**Distance to the site's neighbours and maximum atomic spin moment for a set of point defects in crystals that contain oxygen**

Calculations with r2SCAN in the unnamed plane-wave code provided the distance to the site's neighbours and maximum atomic spin moment of the 11 point defects in crystals that contain oxygen in the table.

| crystal | crystal structure | defect | mean distance to neighbours (Å) | max. spin moment of an atom (μB) |
|---|---|---|---|---|
| SrRuP2O8 | C2/m | 12.5% N | 1.675 | 0.494 |
| LiVMnO4 | Cmcm | 4.17% N | 1.785 | 4.043 |
| Na3InP2O8 | C2/m | Sn-doped, cell of 56 atoms | 1.931 | 0.701 |
| CoPtO2 | R-3m | 14.3% Ni | 1.959 | 1.465 |
| MgZnO2 | P3m1 | 5.56% N | 2.002 | 0.560 |
| In2O3 | Pbcn | N-doped, cell of 40 atoms | 2.257 | 0.671 |
| Mg2VO4 | spinel | 6.25% Cl | 2.301 | 1.504 |
| BaFeO3 | P6_3/mmc | Cl-doped, cell of 30 atoms | 2.335 | 3.778 |
| Y2O3 | P-3m1 | Ti-doped, cell of 45 atoms | 2.377 | 0.746 |
| Ba2LaRuO6 | P-1 | Cl-doped, cell of 40 atoms | 2.399 | 1.675 |
| La2O3 | P-3m1 | Cd-doped, cell of 45 atoms | 2.647 | 0.176 |

Among the listed crystals, the distance to the site's neighbours is largest for Cd-doped La2O3 (2.647 Å) and smallest for SrRuP2O8 with 12.5% N (1.675 Å). The data give no indication of a systematic dependence of the maximum atomic spin moment on the distance to the site's neighbours. Although the distance to the site's neighbours of Mg2VO4 with 6.25% Cl (2.301 Å) is close to that of Cl-doped BaFeO3 (2.335 Å), their maximum atomic spin moment differs markedly: 1.504 μB against 3.778 μB.